The table lists the minimum direct gaps of 18 crystals of space group Amm2 that contain oxygen, calculated with HSEsol in VASP. Before these calculations, the structures had been relaxed with another method, r2SCAN. Unlike the other columns, the mean atomic mass is not calculated but taken from the formula.

| crystal | mean atomic mass (u) | minimum direct gap (eV) |
|---|---|---|
| ZrHf3O8 | 63 | 6.1 |
| KYHf2O6 | 58 | 6.0 |
| KYZr2O6 | 41 | 5.7 |
| CsScHf2O6 | 63 | 5.5 |
| KScHf2O6 | 54 | 5.5 |
| NaLaZr2O6 | 44 | 5.2 |
| VIn2PO8 | 37 | 4.7 |
| Hf3SnO8 | 65 | 4.6 |
| Hf3TiO8 | 59 | 4.4 |
| KYTi2O6 | 32 | 4.2 |
| KYSn2O6 | 46 | 3.9 |
| ScNbPb2O6 | 65 | 3.8 |
| BaTi2PbO6 | 54 | 3.7 |
| Ta3VO10 | 54 | 3.4 |
| BaTi2SnO6 | 45 | 3.0 |
| Ba2TiPbO6 | 63 | 2.3 |
| MgZn2CdO4 | 41 | 2.2 |
| Ba2NbBiO6 | 67 | 1.5 |

Sorting by minimum direct gap does not bring the mean atomic mass into any recognisable order for this set. A mean minimum direct gap of 2.6 eV is found for the 4 crystals that contain barium, and one of 4.7 eV for the others. For KYTi2O6 4.2 eV, KYZr2O6 5.7 eV, KYHf2O6 6.0 eV, where a single element moves down its group, the minimum direct gap rises every time.

These results say nothing about whether every crystal listed can actually be made. Some are known only on paper.